The table lists net spin moment per atom, work function and surface energy for 11 films that contain iron, calculated with PBEsol in VASP.

```
crystal,crystal structure,film,net moment per atom (μB),work function (eV),surface energy (J/m²)
FeCo(010),P2_1/m,9.9 Å,2.21,4.94,2.68
FeCo2(11-20),P-6m2,4.9 Å,2.06,4.38,2.68
MnFe5(100),C2/m,10.2 Å,1.99,4.36,3.11
FeCo4(001),C2/m,15.8 Å,1.81,4.66,2.91
FeNi(10-10),R-3m,5.7 Å,1.72,4.68,2.66
Fe2RuPb(110),Heusler,6.5 Å,1.57,4.39,1.14
FeCo2Si(110),Heusler,7.8 Å,1.24,4.94,2.22
CrFe2(001),Fmmm,5.9 Å,1.18,4.82,2.95
FeB(001),Cmcm,7.4 Å,0.67,5.10,3.47
Ta2FeO6(100),P4_2/mnm,9.6 Å,0.44,5.25,1.11
FeNiB2(010),Pmc2_1,7.8 Å,0.28,5.17,3.11
```

In most pairs of crystals, the one with the larger work function has the smaller net spin moment per atom. A departure from this pattern is seen for FeCo(010) and Fe2RuPb(110). Their work functions are 4.94 eV and 4.39 eV, so FeCo(010) has the larger work function, but the net spin moments per atom are 2.21 μB and 1.57 μB, so the net spin moment per atom of FeCo(010) is larger. In work function, the table spans from MnFe5(100), at 4.36 eV, up to Ta2FeO6(100), at 5.25 eV.